## Data for crystals that contain oxygen: minimum direct gap, effective electron mass and effective hole mass

This table contains calculated minimum direct gap, effective electron mass and effective hole mass for 6 crystals that contain oxygen. Method: LDA. Code: Elk. The geometries were taken from a prior relaxation with PBEsol.

| crystal | structure | minimum direct gap (eV) | electron mass (mₑ) | hole mass (mₑ) |
|---|---|---|---|---|
| Ba4As2O | I4/mmm | 0.569 | 0.207 | 0.266 |
| Ca4SbPO | I4mm | 1.182 | 0.230 | 0.324 |
| TiO2 | fluorite | 1.750 | 0.654 | 0.576 |
| ZrO2 | fluorite | 3.732 | 0.742 | 0.705 |
| HfO2 | fluorite | 3.592 | 0.795 | 0.714 |
| Cu2O | Pn-3m | 0.585 | 0.946 | 0.351 |

Extremes of minimum direct gap: maximum 3.732 eV (ZrO2), minimum 0.569 eV (Ba4As2O). A larger minimum direct gap mostly goes with a larger effective hole mass in these crystals. Counter to this, Ca4SbPO combines a larger minimum direct gap than Cu2O (1.182 eV against 0.585 eV) with a smaller effective hole mass (0.324 mₑ against 0.351 mₑ). Replacing one element by the next heavier member of its group does not move the minimum direct gap consistently in one direction (TiO2 1.750 eV, ZrO2 3.732 eV, HfO2 3.592 eV).